# Calculated minimum direct gaps of crystals that contain nitrogen

Using GPAW 26.7.0 with MS2, the minimum direct gaps were calculated for 10 crystals that contain nitrogen, and the results are gathered in the table. The crystal structures had been relaxed beforehand with rev-vdW-DF2. The mean atomic mass is included for reference. It follows from the formula and is not an outcome of the calculations.

```
crystal     structure  minimum direct gap (eV)  mean atomic mass (u)
BN              P-6m2                     4.91                  12.4
BN        zinc blende                     9.75                  12.4
BN          rock salt                     6.28                  12.4
BN                R3m                     5.18                  12.4
BN           P6_3/mmc                     4.01                  12.4
BN           wurtzite                     8.96                  12.4
AlB3PN3          Imm2                     2.51                  16.6
AlN          P6_3/mmc                     2.90                  20.5
AlB3SbN3         Imm2                     2.02                  27.9
GaN          P6_3/mmc                     1.78                  41.9
```

Among these crystals, BN (zinc blende) has the largest minimum direct gap at 9.75 eV, while GaN has the smallest at 1.78 eV. The minimum direct gap and the mean atomic mass tend to run counter to each other, with a larger minimum direct gap generally accompanied by a lower mean atomic mass. AlN does not fit this tendency: its minimum direct gap is larger than that of AlB3PN3 (2.90 eV against 2.51 eV), yet its mean atomic mass is higher (20.5 u against 16.6 u).